### Nitrogen-doped crystals compared by gap between filled and empty levels and maximum atomic spin moment

For 9 nitrogen-doped crystals the table gives gap between filled and empty levels and maximum atomic spin moment. The numbers were calculated with PBEsol+D3(BJ), run in SIESTA 5.4.2. The crystal structures were relaxed beforehand with PBEsol, a different method from the one used here.

| crystal | crystal structure | defect | gap between filled and empty levels (eV) | max. spin moment of an atom (μB) |
|---|---|---|---|---|
| GaInO3 | R32 | N-doped, cell of 40 atoms | 0.522 | 0.65 |
| AlInO3 | R32 | N-doped, cell of 40 atoms | 0.548 | 0.67 |
| Al4Bi2O9 | Pbam | N-doped, cell of 30 atoms | 0.306 | 0.85 |
| MgZnO2 | R-3m | N-doped, −3% biaxial strain in the (0001) plane, cell of 28 atoms | 0.000 | 0.42 |
| MgO | rock salt | N-doped, cell of 32 atoms | 0.000 | 0.56 |
| SiGeO4 | C2 | N-doped, cell of 36 atoms | 0.666 | 0.71 |
| LiAlO2 | R-3m | N-doped, −0.75% biaxial strain in the (0001) plane, cell of 28 atoms | 0.431 | 0.66 |
| ZnCdSiO4 | I2_12_12_1 | N-doped, cell of 28 atoms | 0.907 | 0.71 |
| Mg2ZnO3 | Immm | N-doped, cell of 30 atoms | 0.000 | 0.41 |

N-doped Al4Bi2O9 has the largest maximum atomic spin moment in the table, 0.85 μB, while N-doped Mg2ZnO3 has the smallest, 0.41 μB. Crystals with a larger maximum atomic spin moment tend to have a larger gap between filled and empty levels as well, though not in every case. Compare N-doped Al4Bi2O9 and N-doped AlInO3. The maximum atomic spin moment of N-doped Al4Bi2O9 is larger (0.85 μB against 0.67 μB), but its gap between filled and empty levels is smaller (0.306 eV against 0.548 eV). For the 3 crystals that contain magnesium, the mean maximum atomic spin moment comes to 0.46 μB. The others average 0.71 μB.